# Calculated density of states near the Fermi level and Fermi velocity of elemental crystals

Collected here are the density of states near the Fermi level and Fermi velocity of 7 elemental crystals. None of the values is taken from experiment, since each was obtained in an r2SCAN+rVV10 calculation with VASP 6.6.1.

```
crystal	DOS within 0.2 eV of the Fermi level (states/eV per atom)	mean Fermi velocity (×10⁵ m/s)
Si (I4_1/amd)	0.33	13.334
S (R-3m)	0.42	15.491
Li (hcp)	0.46	8.440
Sn (I4/mmm)	0.49	16.411
Bi (Pm-3m)	0.53	17.845
Sb (fcc)	0.67	14.346
Fe (fcc)	0.81	4.359
```

The density of states near the Fermi level of Fe, 0.81 states/eV per atom, is the highest in the set, whereas that of Si, 0.33 states/eV per atom, is the lowest. Comparing the Fermi velocity with the density of states near the Fermi level, we find no consistent pattern in these data.